Calculated lattice parameter c and band gap of crystals of space group Pmm2 that contain tellurium

This table gives the lattice parameter c and band gap for 7 crystals of space group Pmm2 that contain tellurium. The values come from calculations with LDA, done in SIESTA 5.4.2.

| crystal | c (Å) | band gap (eV) |
|---|---|---|
| Mg3CdTe3Se | 6.26 | 1.724 |
| MgZnTeSe | 6.03 | 1.319 |
| MgCdTeSe | 6.15 | 1.265 |
| BeCd2HgTe4 | 6.27 | 0.722 |
| MgHgTeSe | 6.09 | 0.576 |
| ReWMo2Te8 | 6.07 | 0.000 |
| Na2Mg2TeC | 7.28 | 0.000 |

At the top of the range in lattice parameter c stands Na2Mg2TeC, with 7.28 Å. At the bottom stands MgZnTeSe, with 6.03 Å. In this table, the lattice parameter c and the band gap show no clear relation.

Mg3CdTe3Se and BeCd2HgTe4 have nearly the same lattice parameter c, 6.26 Å and 6.27 Å. Their band gap differs clearly, 1.724 eV against 0.722 eV. The lattice parameter c averages 6.13 Å over the 4 crystals that contain selenium. Over the rest it averages 6.54 Å. Along MgZnTeSe 6.03 Å, MgCdTeSe 6.15 Å, MgHgTeSe 6.09 Å, one element is replaced by the next one down its group. The lattice parameter c follows no steady direction. The band gaps here come from LDA. Such values are usually smaller than measured ones.